Table of crystals of three elements with formation energy and volume per atom

Below are 13 crystals of three elements with their formation energy and volume per atom. All values are calculated: PBE, run in VASP.

| crystal | structure | formation energy (eV/atom) | volume per atom (Å³) |
|---|---|---|---|
| V2Zn3Be | P6_3/mmc | 0.02 | 12.91 |
| Pr5V2As6 | Pbam | −0.99 | 25.32 |
| ZrTiO4 | Pmmn | −3.13 | 10.87 |
| Na2CdSn | P6_3/mmc | −0.22 | 28.18 |
| TaCuN2 | R-3m | −0.55 | 12.62 |
| Dy4CdCo | F-43m | −0.26 | 25.15 |
| TaNbP2 | P-6 | −0.44 | 18.16 |
| SrCa3Mg8 | P3m1 | −0.11 | 29.05 |
| TaNiC2 | Pnma | 0.30 | 9.66 |
| Pr2Ni6Pt3 | R-3c | −0.32 | 16.45 |
| Fe2Hg5Rh2 | Fmmm | 0.21 | 20.08 |
| LiFePb4 | I4/mcm | 0.11 | 24.65 |
| Cd2SnO4 | spinel | −1.22 | 14.50 |

The formation energy is highest for TaNiC2, with 0.30 eV/atom, and lowest for ZrTiO4, with −3.13 eV/atom. Sorting by volume per atom gives no clear order in the formation energy.